# Table: volume per atom and formation energy, crystals of space group P2_1/m that contain selenium

Table of volume per atom and formation energy, calculated with PBE in VASP 6.6.1, covering 7 crystals of space group P2_1/m that contain selenium. Mean atomic masses were taken from the formulae and are not outputs of the runs.

```
crystal,volume per atom (Å³),mean atomic mass (u),formation energy (eV/atom)
TaNbSe3,20.6,102.15,-0.803
Zn2SeS,23.3,60.45,-0.499
NdLu2CrSe6,24.2,102.00,-1.788
In6Se7,27.2,95.52,-0.482
GeSn2Te2Se,29.5,107.37,-0.248
CdSn2Te2Se,29.8,114.00,-0.326
Sn2PbTe2Se,31.9,129.80,-0.373
```

GeSn2Te2Se has the highest formation energy, at −0.248 eV/atom. NdLu2CrSe6 has the lowest, at −1.788 eV/atom. There is a general tendency here for a higher formation energy to go with a larger volume per atom. Against the trend, GeSn2Te2Se has a volume per atom of 29.5 Å³, smaller than the 31.9 Å³ of Sn2PbTe2Se, even though its formation energy of −0.248 eV/atom is higher than the −0.373 eV/atom of Sn2PbTe2Se. Split by whether they contain tellurium: 3 crystals do, with a mean formation energy of −0.316 eV/atom, and the rest average −0.893 eV/atom.